For each of 6 crystals of space group P-3m1, the file records the maximum zone-centre phonon frequency without LO shift, static permittivity, effective electron mass and birefringence as calculated with PBE using VASP.

| crystal | max. phonon at Γ, no LO shift (cm⁻¹) | static relative permittivity | electron mass (mₑ) | birefringence, extraordinary less ordinary index |
|---|---|---|---|---|
| Rb2ZrF6 | 554 | 10.1 | 3.403 | −0.02 |
| Y2SO2 | 451 | 14.6 | 0.680 | −0.01 |
| Rb2HfF6 | 570 | 9.6 | 0.543 | −0.01 |
| Sr2CaO3 | 454 | 19.5 | 0.537 | 0.00 |
| LaLu2YO6 | 579 | 24.4 | 0.429 | −0.04 |
| YScAl2O6 | 792 | 17.6 | 0.420 | −0.06 |

In most cases, the entries with a higher maximum zone-centre phonon frequency without LO shift are those with a lower birefringence. Rb2HfF6 and Rb2ZrF6 go against this tendency. The maximum zone-centre phonon frequency without LO shift of Rb2HfF6 is higher (570 cm⁻¹ compared with 554 cm⁻¹), but its birefringence, at -0.01, is higher than the -0.02 of Rb2ZrF6. For Rb2HfF6 and LaLu2YO6, the maximum zone-centre phonon frequency without LO shift is much the same, 570 cm⁻¹ as against 579 cm⁻¹. The birefringence is not: -0.01 for Rb2HfF6 and -0.04 for LaLu2YO6. At 792 cm⁻¹, the maximum zone-centre phonon frequency without LO shift of YScAl2O6 is the highest in the table, whereas that of Y2SO2, at 451 cm⁻¹, is the lowest.